Results for crystals of four elements: density, net spin moment per atom and volume per atom

We calculated the density, net spin moment per atom and volume per atom of 7 crystals of four elements with PBEsol, using Quantum ESPRESSO. The results are collected in the table. We did not compute the mean atomic mass. It was obtained from the chemical formula.

```
crystal,structure,mean atomic mass (u),density (g/cm³),net moment per atom (μB),volume per atom (Å³)
MgCrPBr,Pmm2,47,3.2,1.0,24.345
Cr4CdFeS8,F-43m,45,4.2,1.1,17.888
Ca4RhIrO8,C2/m,42,5.6,0.1,12.333
Li3Fe3PtO8,R-3m,34,5.8,1.0,9.835
Li2NbOsO6,R-3,39,6.3,0.2,10.333
BaRu2PbO6,P4/nbm,64,8.6,0.3,12.392
VPb2BiO6,P4/mmm,77,9.1,0.1,14.064
```

As a tendency, a higher mean atomic mass went with a larger volume per atom in this table. BaRu2PbO6 and Cr4CdFeS8 went against the tendency. The mean atomic mass was higher for BaRu2PbO6 (64 u) than for Cr4CdFeS8 (45 u), while the volume per atom of BaRu2PbO6 (12.392 Å³) was smaller than that of Cr4CdFeS8 (17.888 Å³). Another case that did not fit was VPb2BiO6 compared with MgCrPBr. With 77 u, VPb2BiO6 had the higher mean atomic mass of the two (MgCrPBr: 47 u). Its volume per atom, however, was smaller, with 14.064 Å³ for VPb2BiO6 and 24.345 Å³ for MgCrPBr. The largest volume per atom in the table was found for MgCrPBr, at 24.345 Å³. The smallest volume per atom was that of Li3Fe3PtO8, at 9.835 Å³.